# Effective hole mass and effective electron mass for a set of crystals that contain aluminium

For 13 crystals that contain aluminium, the effective hole mass and effective electron mass given below were obtained from PBEsol calculations carried out in GPAW 26.7.0. No calculation is needed for the mean atomic mass, which follows from the composition given by the formula.

```
crystal      structure  hole mass (mₑ)  mean atomic mass (u)  electron mass (mₑ)
Al4N3F3             C2            1.85                  20.7               0.354
TiNbAlO6        P4_2nm            1.96                  29.3               1.255
Zn2Al3InO8          Cm            1.93                  32.5               0.288
CsAlSiO4          Pnc2            4.77                  36.0               0.444
Na2AlBSe4          I-4            0.47                  50.0               0.218
Al2InSbP2        I-4m2            0.21                  58.7               0.193
AlAgSeS             Cc            0.44                  61.5               0.163
Al4Sb3P          P-43m            0.20                  63.0               0.203
AlGa3TeSeS2         P1            0.70                  63.4               0.357
AlIn2AsP2        I-4m2            0.16                  65.6               0.080
Al3In3As4P2         Cm            0.16                  65.6               0.072
Al3In2As5         Imm2            0.15                  68.5               0.066
AlGaInAs3         Pmm2            0.09                  72.7               0.038
```

No crystal in the table exceeds the effective electron mass of TiNbAlO6 (1.255 mₑ), and none falls below that of AlGaInAs3 (0.038 mₑ). Effective electron mass and effective hole mass are positively correlated in this set: crystals whose effective electron mass is larger mostly have a larger effective hole mass. The trend does not hold for Al4Sb3P and AlAgSeS. Although the effective electron mass of Al4Sb3P, 0.203 mₑ, is larger than that of AlAgSeS, 0.163 mₑ, the effective hole mass of Al4Sb3P (0.20 mₑ) is smaller than that of AlAgSeS (0.44 mₑ). For the crystals that contain oxygen, 3 in number, the effective electron mass averages 0.662 mₑ. The others average 0.174 mₑ.